Here we collect 9 crystals of space group R-3m together with their formation energy, density of states near the Fermi level and volume per atom. Every value was calculated with AM05, using VASP 6.6.1.

\begin{tabular}{lrrr}
\hline
crystal & formation energy (eV/atom) & DOS within 0.2 eV of the Fermi level (states/eV per atom) & volume per atom (Å³) \\
\hline
Ti2AlC & -0.690 & 0.4 & 13.68 \\
Ti3Co4Pt & -0.480 & 0.7 & 12.35 \\
Nb2AlC & -0.441 & 0.5 & 14.64 \\
Ti3Co4Cu & -0.353 & 0.8 & 11.93 \\
BePbS2 & -0.343 & 0.1 & 18.11 \\
Li4GaIn2Sb & -0.301 & 0.3 & 18.53 \\
CdHgS2 & -0.193 & 0.3 & 20.25 \\
FeCoNi2 & 0.011 & 1.1 & 10.53 \\
CoCu3 & 0.078 & 0.7 & 11.06 \\
\hline
\end{tabular}

The density of states near the Fermi level ranges from 0.1 states/eV per atom for BePbS2 up to 1.1 states/eV per atom for FeCoNi2. On the whole, the volume per atom is smaller where the density of states near the Fermi level is higher, although this is a tendency and not a strict rule.

CdHgS2 and BePbS2 go against this. Although CdHgS2 has the higher density of states near the Fermi level of the two (0.3 states/eV per atom and 0.1 states/eV per atom), its volume per atom of 20.25 Å³ is larger than the 18.11 Å³ of BePbS2. Of the crystals in the table, 4 contain cobalt. Their mean density of states near the Fermi level is 0.8 states/eV per atom, while that of the others is 0.3 states/eV per atom.